Below, 7 crystals of space group P-3m1 are listed together with their lattice parameter a and band gap. All values were computed in the unnamed plane-wave code with r2SCAN+rVV10.

| crystal | a (Å) | band gap (eV) |
|---|---|---|
| W2C | 3.042 | 0.00 |
| Ta2N | 3.067 | 0.00 |
| Li2O | 3.070 | 2.40 |
| MgO2H2 | 3.134 | 5.25 |
| NiTe2 | 3.851 | 0.00 |
| CuI | 4.095 | 2.09 |
| La2PI2 | 4.323 | 0.00 |

The largest lattice parameter a in the table belongs to La2PI2 (4.323 Å), the smallest lattice parameter a to W2C (3.042 Å). A comparison of the band gap and lattice parameter a columns reveals no consistent trend.